## Table of calculated mean nearest-neighbour distance, Fermi velocity and density for crystals that contain antimony

The following table contains 13 crystals that contain antimony. For each, the mean nearest-neighbour distance, Fermi velocity and density were computed with PBE in SIESTA.

\begin{tabular}{lrrrr}
\hline
crystal & structure & mean nearest-neighbour distance (Å) & mean Fermi velocity (×10⁵ m/s) & density (g/cm³) \\
\hline
AlGaSbN & P-6m2 & 2.5076 & 3.681 & 4.4 \\
NaSb & P4/mmm & 3.3137 & 11.258 & 4.5 \\
B2SbN & R3m & 1.7997 & 4.089 & 5.3 \\
InBSb2 & R3m & 2.4709 & 4.340 & 5.6 \\
MgIrSb2 & R3m & 2.6251 & 5.078 & 6.3 \\
GeSb & rock salt & 2.9339 & 14.010 & 6.4 \\
InSb & Pmmn & 3.0798 & 10.621 & 6.9 \\
MnNiSb & half-Heusler & 2.5685 & 7.689 & 7.5 \\
Ni2SbAs & P-6m2 & 2.4990 & 5.382 & 8.0 \\
SrPtSb & P-6m2 & 2.9345 & 6.123 & 8.2 \\
InNi2Sb & Heusler & 2.7759 & 4.591 & 8.9 \\
Ni2BiSb & P-6m2 & 2.6057 & 5.412 & 9.8 \\
PdPtSbAs & P3m1 & 2.7026 & 6.193 & 10.3 \\
\hline
\end{tabular}

The Fermi velocity ranges from 3.681 ×10⁵ m/s for AlGaSbN to 14.010 ×10⁵ m/s for GeSb. A larger mean nearest-neighbour distance mostly goes together with a higher Fermi velocity in this table. Not every pair follows the trend, however. InNi2Sb has a larger mean nearest-neighbour distance than MnNiSb, with 2.7759 Å compared with 2.5685 Å, but its Fermi velocity of 4.591 ×10⁵ m/s is lower than the 7.689 ×10⁵ m/s of MnNiSb. With a mean nearest-neighbour distance of 2.9339 Å, GeSb is close to SrPtSb (2.9345 Å). Their Fermi velocities, however, are clearly different: 14.010 ×10⁵ m/s for GeSb and 6.123 ×10⁵ m/s for SrPtSb. The densities obtained here are likely slightly too low, since PBE usually gives volumes slightly larger than measured.